Poisson's ratio, formation energy and shear modulus for a set of crystals that contain boron

For 9 crystals that contain boron, we calculated the Poisson's ratio, formation energy and shear modulus with r2SCAN+rVV10 in the unnamed code, and the results are collected in the table below.

```
crystal             Poisson's ratio  formation energy (eV/atom)  shear modulus (GPa)
Pb3BPO3 (P6_3/mmc)            0.301                     -1.2373                26.19
Ba3BPO3 (P6_3/mmc)            0.247                     -2.5423                30.93
BP (P-6m2)                    0.228                     -0.0688                46.83
InBO3 (R-3c)                  0.310                     -2.3393                78.17
BN (P-6m2)                    0.218                     -1.4095               101.45
BN (R3m)                      0.217                     -1.4095               101.94
GaBO3 (R-3c)                  0.270                     -2.4044               119.86
BP (zinc blende)              0.120                     -0.4955               174.24
BN (rock salt)                0.175                      0.4743               332.21
```

Among the crystals listed, the highest shear modulus is found for BN (rock salt), at 332.21 GPa, while Pb3BPO3 has the lowest, at 26.19 GPa. There is a clear tendency for the Poisson's ratio to be lower in crystals whose shear modulus is higher. Exceptions do occur. InBO3 has a higher shear modulus than Ba3BPO3 (78.17 GPa against 30.93 GPa), yet its Poisson's ratio is higher (0.310 against 0.247). A further exception is GaBO3 compared with BP (P-6m2): its shear modulus is higher (119.86 GPa against 46.83 GPa), yet its Poisson's ratio is higher (0.270 against 0.228). For the 3 entries that contain nitrogen, the mean shear modulus is 178.53 GPa, against 79.37 GPa for the others.